**Crystals that contain tin compared by densities of states near the Fermi level**

Calculations with PBE+D3(BJ), run in VASP, supplied the densities of states near the Fermi level of the 6 crystals that contain tin collected in the table below. The geometry of each crystal came from an earlier relaxation with LDA, a method other than the one used for the values here. One column stands apart: the mean atomic mass is read off the formula, not obtained from the calculations.

| crystal | structure | DOS within 0.2 eV of the Fermi level (states/eV per atom) | mean atomic mass (u) |
|---|---|---|---|
| Cu2AgSn | P2_1/m | 0.25 | 88.4 |
| SiGeSn2 | R3m | 0.18 | 84.5 |
| CdSnTe2 | R-3m | 0.27 | 121.6 |
| Si3GeSnC3 | Pm | 0.10 | 39.0 |
| ZnSnO2 | P-4m2 | 0.05 | 54.0 |
| CuSn | NiAs type | 0.32 | 91.1 |

ZnSnO2 has the lowest density of states near the Fermi level in the table (0.05 states/eV per atom), and CuSn the highest (0.32 states/eV per atom). There is a general trend linking the two properties. Crystals whose mean atomic mass is higher mostly have a density of states near the Fermi level that is higher too. The trend does not always hold. CdSnTe2 has a higher mean atomic mass than CuSn (121.6 u against 91.1 u), yet its density of states near the Fermi level is lower: 0.27 states/eV per atom compared with 0.32 states/eV per atom.